The minimum optical phonon frequency, volume per atom and maximum zone-centre phonon frequency without LO shift shown for these 12 crystals that contain aluminium come from PBEsol calculations run in VASP 6.6.1.

```
crystal,min. optical phonon at Γ (cm⁻¹),volume per atom (Å³),"max. phonon at Γ, no LO shift (cm⁻¹)"
AlIn6Sb4P3 (R3m),21.4,29.780,315.97
AlGa3Bi4 (P-43m),29.8,31.816,275.05
AlGaIn2O4 (P-3m1),43.7,12.205,697.37
CaAlBiO (P6_3mc),43.7,22.164,748.54
AlAu2Sn (P-6m2),47.5,20.272,204.65
Al3Ga2P5 (I-4m2),74.5,20.328,471.74
Nb2Al3Pt (P6_3/mmc),82.6,15.387,534.88
Al3NiCu (P-3m1),97.5,13.969,382.33
AlGaB2As4 (P-42m),103.5,17.932,605.72
NbAlC (P4/nmm),124.1,13.047,606.38
Al4GeO8 (C2/m),168.8,9.970,879.31
TiAlN2 (P-4m2),250.7,11.259,657.75
```

Where the volume per atom is larger, the minimum optical phonon frequency is usually lower. Compared with AlGaIn2O4, AlGaB2As4 has the larger volume per atom (17.932 Å³ against 12.205 Å³) and still the higher minimum optical phonon frequency (103.5 cm⁻¹ against 43.7 cm⁻¹). The volume per atom ranges from 9.970 Å³ for Al4GeO8 to 31.816 Å³ for AlGa3Bi4.